Germanium-doped crystals and their calculated substitution energy, maximum gap near the Fermi level and change in volume per atom

Listed here are 11 germanium-doped crystals with their substitution energy, maximum gap near the Fermi level and change in volume per atom, calculated at the PBEsol level using VASP.

| crystal | crystal structure | defect | substitution energy (eV) | max. gap near the Fermi level (eV) | change in volume (%) |
|---|---|---|---|---|---|
| Ta2O5 | Cmmm | Ge-doped, +0.8% biaxial strain in the (001) plane, cell of 42 atoms | 6.35 | 2.3 | −0.664 |
| ScAlO3 | R3c | Ge-doped, cell of 40 atoms | 5.84 | 3.5 | 2.484 |
| AlCuSi2O6 | C2/c | Ge-doped, cell of 40 atoms | 5.62 | 1.3 | −0.223 |
| Si3SnO8 | C2 | Ge-doped, cell of 24 atoms | 3.69 | 3.4 | −1.300 |
| Zn2SiSnO6 | P2_1/c | Ge-doped, cell of 40 atoms | 2.93 | 2.0 | 1.419 |
| MoPO5 | P4/n | Ge-doped, cell of 28 atoms | 2.25 | 2.4 | 1.593 |
| HfPN3 | Amm2 | Ge-doped, cell of 30 atoms | 1.95 | 0.9 | 2.229 |
| AlGa2As3 | P3m1 | Ge-doped, cell of 24 atoms | 1.52 | 0.5 | 0.172 |
| GaInO3 | R3c | Ge-doped, cell of 40 atoms | 1.43 | 1.5 | 0.921 |
| Si5SnC6 | Cm | Ge-doped, cell of 36 atoms | 1.08 | 1.9 | 0.709 |
| AlInP2 | I-42d | Ge-doped, cell of 32 atoms | 1.08 | 0.9 | −0.833 |

The change in volume per atom ranges from −1.300 % for Ge-doped Si3SnO8 to 2.484 % for Ge-doped ScAlO3. I find no clear connection between the maximum gap near the Fermi level and the change in volume per atom of these crystals. All defects considered here are neutral. Their energies are given for atoms exchanged with the pure elements.